Lattice parameter a, transverse speed of sound, elastic constant C12 and longitudinal speed of sound of crystals with the half-Heusler structure

We worked through 13 crystals with the half-Heusler structure in UPET 0.3.1, computing the lattice parameter a, transverse speed of sound, elastic constant C12 and longitudinal speed of sound of each with PET-MAD-S 1.6, and the results went into the table below.

```
crystal  a (Å)  transverse speed of sound (km/s)  C12 (GPa)  longitudinal speed of sound (km/s)
LiZnP     5.71                              3.88       34.6                                6.18
HfNF      5.14                              2.69      108.1                                5.63
TiPdSn    6.18                              2.60       91.4                                4.95
LiZnSb    6.33                              2.44       28.3                                4.07
TaIrGe    6.00                              2.40      153.1                                4.64
HfPtSi    6.06                              2.38      137.9                                4.70
ZrPtGe    6.17                              2.28      117.2                                4.59
HfRuTe    6.27                              2.17      100.2                                4.39
KInSn     7.39                              1.75       12.8                                3.16
InIrBi    6.52                              1.63       75.4                                3.41
YCdPd     6.64                              1.22       50.4                                3.39
AlCuRu    5.63                              0.94      149.7                                4.76
CaHgBi    7.17                              0.56       47.0                                2.54
```

Of all the crystals, LiZnP had the highest transverse speed of sound, 3.88 km/s, and CaHgBi had the lowest transverse speed of sound, 0.56 km/s. On the whole, longitudinal speed of sound and transverse speed of sound moved together here. Where the longitudinal speed of sound was higher, the transverse speed of sound was mostly higher.

One exception was AlCuRu against LiZnSb. AlCuRu had the higher longitudinal speed of sound (4.76 km/s against 4.07 km/s), yet its transverse speed of sound was lower, 0.94 km/s against 2.44 km/s. HfPtSi and AlCuRu had nearly the same longitudinal speed of sound, 4.70 km/s and 4.76 km/s, but clearly different transverse speeds of sound, 2.38 km/s and 0.94 km/s.